This table gives the work function and net spin moment per atom of 7 films with (11-20) faces. The figures were calculated, using PBE within Quantum ESPRESSO.

\begin{tabular}{lrrrr}
\hline
crystal & crystal structure & film & work function (eV) & net moment per atom (μB) \\
\hline
Co2Cu5Pt7(11-20) & – & 10 Å, Co at the surface & 4.705 & 0.38 \\
Mn2BiSb(11-20) & P-6m2 & 6.3 Å & 4.223 & 1.79 \\
CoAg(11-20) & WC type & 9.5 Å & 4.210 & 0.92 \\
MnBi(11-20) & NiAs type & 8.6 Å & 4.136 & 1.80 \\
FeCo(11-20) & WC type & 8.7 Å & 4.104 & 2.26 \\
NiPt(11-20) & WC type & 8.2 Å & 5.026 & 0.63 \\
Ni2Cu5Pt7(11-20) & – & 10 Å, Ni at the surface & 4.882 & 0.17 \\
\hline
\end{tabular}

As a general trend, a crystal with a larger work function tends to have a smaller net spin moment per atom. One case running against this is Mn2BiSb(11-20), whose work function (4.223 eV) exceeds that of CoAg(11-20) (4.210 eV) while its net spin moment per atom (1.79 μB) is larger than that of CoAg(11-20) (0.92 μB). The largest work function in the table belongs to NiPt(11-20), at 5.026 eV, and the smallest to FeCo(11-20), at 4.104 eV. Averaged over the 3 crystals that contain platinum, the work function is 4.871 eV. For the remaining crystals it is 4.168 eV.